**Computed effective electron mass, minimum direct gap and effective hole mass, crystals that contain yttrium**

The table lists the effective electron mass, minimum direct gap and effective hole mass of 11 crystals that contain yttrium, calculated with LDA in GPAW 26.7.0. Before these calculations, all structures had been relaxed with r2SCAN. The column for mean atomic mass follows directly from each formula and involves no calculation of the crystal.

```
crystal           electron mass (mₑ)  minimum direct gap (eV)  mean atomic mass (u)  hole mass (mₑ)
YAl2GaN4 (Pm)                  0.269                     2.72                    34             2.3
YAlN2 (P3m1)                   0.251                     2.43                    36             1.7
LuYSi2O7 (C2/c)                0.495                     4.58                    39             2.5
YGaO3 (P6_3/mmc)               0.347                     2.84                    41             1.2
YGaO3 (Pnma)                   0.466                     3.89                    41             1.1
YGaO3 (R3c)                    0.463                     3.87                    41             2.1
Y2BeP2S (P-6m2)                0.590                     1.28                    47             0.4
YGaIn2N4 (Pm)                  0.117                     0.73                    56             1.9
LaLuY2O6 (Pm)                  1.137                     3.91                    59             1.1
Y2CdS4 (spinel)                0.210                     0.90                    60             0.5
YAlAs2 (P3m1)                  0.109                     1.18                    66             1.2
```

As a rule, the effective electron mass is larger for the crystals whose minimum direct gap is larger. The tendency does not hold for YGaO3 (P6_3/mmc) and Y2BeP2S. Although YGaO3 (P6_3/mmc) has the larger minimum direct gap, 2.84 eV against 1.28 eV, its effective electron mass of 0.347 mₑ is smaller than the 0.590 mₑ of Y2BeP2S. The minimum direct gap is largest for LuYSi2O7, at 4.58 eV, and smallest for YGaIn2N4, at 0.73 eV.